On the surface energy, density of states near the Fermi level and work function of films that contain niobium

r2SCAN calculations in GPAW give the surface energy, density of states near the Fermi level and work function shown below for 14 films that contain niobium.

| crystal | crystal structure | film | surface energy (J/m²) | DOS within 0.2 eV of the Fermi level (states/eV per atom) | work function (eV) |
|---|---|---|---|---|---|
| NbRh(101) | P4/mmm | 6.8 Å | 2.4 | 1.100 | 4.589 |
| Nb2W(001) | I4/mmm | 14.6 Å | 2.6 | 0.971 | 3.893 |
| NbW(010) | Cmmm | 9.1 Å | 2.8 | 0.796 | 4.673 |
| NbMo2(10-10) | P-3m1 | 7.7 Å | 3.1 | 0.781 | 3.999 |
| Nb2VCN2(110) | I4/mmm | 6.5 Å | 1.5 | 0.626 | 3.163 |
| Nb2PC(11-20) | P6_3/mmc | 8.2 Å | 2.6 | 0.592 | 4.100 |
| Nb2Al3Ni(10-10) | P6_3/mmc | 13.3 Å | 2.2 | 0.507 | 4.095 |
| TiNbSi3Ge(100) | C2 | 8.4 Å | 1.9 | 0.482 | 4.321 |
| TaNb2CN2(110) | I4mm | 8.8 Å | 1.4 | 0.383 | 3.256 |
| NbO2(100) | C2/m | 18.4 Å | 1.5 | 0.313 | 2.755 |
| TiNbC2(110) | P4/mmm | 6.6 Å | 1.6 | 0.261 | 3.642 |
| Ta5NbN6(10-10) | P-62m | 9.0 Å | 3.3 | 0.254 | 4.687 |
| NbSiC2(11-20) | R3m | 8.0 Å | 1.8 | 0.249 | 4.004 |
| HfNbC2(110) | P4/mmm | 6.8 Å | 1.6 | 0.246 | 3.322 |

Ta5NbN6(10-10) shows the largest work function here (4.687 eV), while NbO2(100) shows the smallest (2.755 eV). Crystals whose work function is larger tend to have a higher surface energy as well.

An exception: NbRh(101) has the larger work function (4.589 eV against 3.999 eV for NbMo2(10-10)) but a lower surface energy (2.4 J/m² against 3.1 J/m²). In a further exception, the work function of TiNbSi3Ge(100) is larger than that of Nb2W(001), 4.321 eV against 3.893 eV, while its surface energy is lower, 1.9 J/m² against 2.6 J/m². With almost equal work functions of 3.999 eV and 4.004 eV, NbMo2(10-10) and NbSiC2(11-20) still differ clearly in surface energy: 3.1 J/m² against 1.8 J/m².